Calculations with PBE+D4 in CP2K 2026.2 gave the volume per atom and density of the 19 crystals that contain arsenic shown below. The column of mean atomic mass derives from composition alone.

```
crystal	mean atomic mass (u)	volume per atom (Å³)	density (g/cm³)
Bi2SbAsTe5Se (Pm)	133	31.003	7.132
In5SbAs4 (I-4m2)	100	30.027	5.505
GaInAs2 (P-4m2)	84	25.825	5.375
GaInAs2 (P3m1)	84	25.890	5.362
Al2In2SbAs2P (Pmm2)	73	26.326	4.622
Ga7SbAs7P (Cm)	73	23.183	5.217
CaCdAsCl (P-6m2)	66	28.625	3.812
GaAlAs2 (P-4m2)	62	22.880	4.473
AlBSbAs (P3m1)	59	20.552	4.736
Ca4Cd4AsP3Cl4 (P-6m2)	57	27.434	3.479
Ga2AsN (P-4m2)	57	16.654	5.693
Ga4AsP3 (P-43m)	56	20.848	4.448
AlGa2As2N (I-4m2)	55	18.602	4.914
B2SbAs (R3m)	55	15.820	5.729
Al2GaInAsP3 (Pmm2)	51	22.156	3.807
Al3Ga2InAs2P4 (Cm)	51	21.979	3.834
Al2AsP (R3m)	40	21.499	3.087
Al2AsP (Cm)	40	21.494	3.087
AlBAsN (P-6m2)	32	14.852	3.542
```

The largest volume per atom in the table belongs to Bi2SbAsTe5Se (31.003 Å³), the smallest to AlBAsN (14.852 Å³). The mean atomic mass and the volume per atom broadly increase together across the table. Compare AlBSbAs and Al2GaInAsP3. The mean atomic mass is higher for AlBSbAs (59 u) than for Al2GaInAsP3 (51 u), while the volume per atom is smaller for AlBSbAs (20.552 Å³) than for Al2GaInAsP3 (22.156 Å³). Averaged over the 3 crystals that contain nitrogen, the volume per atom is 16.703 Å³. The remaining crystals average 24.096 Å³.